### Crystals that contain silver: Young's modulus, longitudinal speed of sound and volume per atom

For 12 crystals that contain silver, the Young's modulus, longitudinal speed of sound and volume per atom given here were computed with HSE06, using the unnamed plane-wave code.

```
crystal             Young's modulus (GPa)  longitudinal speed of sound (km/s)  volume per atom (Å³)
Ga2CuAgTe2Se2 (C2)                     60                                3.80                  26.4
Mg2GaAgSe4 (I-42m)                     49                                4.15                  25.8
LiGa2AgSe4 (I-4)                       52                                3.85                  24.3
NaCdAgSiS4 (I-4)                       44                                4.48                  23.3
ScAgS2 (P3m1)                          63                                4.88                  21.0
CdCuAgSiS4 (I-4)                       65                                4.77                  20.9
SrCuAgGe2 (I-4m2)                     100                                4.29                  20.3
AlAgS2 (P3m1)                          90                                5.33                  18.4
Zr2Ti2CuAg (P4mm)                     124                                5.11                  18.3
AlAg (P-3m1)                           76                                4.32                  17.0
TiAlAg2 (P4/mmm)                      112                                4.74                  16.8
BaSrAgSbO6 (I-4)                       94                                4.99                  13.9
```

There is a broad tendency for the Young's modulus to move opposite to the volume per atom, so that a larger volume per atom mostly comes with a lower Young's modulus. Compare Ga2CuAgTe2Se2 with NaCdAgSiS4. The former has the larger volume per atom, 26.4 Å³ against 23.3 Å³, but its Young's modulus is higher, 60 GPa against 44 GPa. SrCuAgGe2 is also an exception when set beside AlAg, because its volume per atom of 20.3 Å³ is larger than the 17.0 Å³ of AlAg while its Young's modulus of 100 GPa is higher than the 76 GPa of AlAg. Although AlAg and TiAlAg2 are almost equal in volume per atom (17.0 Å³ and 16.8 Å³), they differ markedly in Young's modulus (76 GPa and 112 GPa). Separating out the 3 crystals that contain selenium gives a mean volume per atom of 25.5 Å³ for that group and 18.9 Å³ for the remainder. Of the crystals in the table, Ga2CuAgTe2Se2 has the largest volume per atom, at 26.4 Å³, and BaSrAgSbO6 has the smallest, at 13.9 Å³.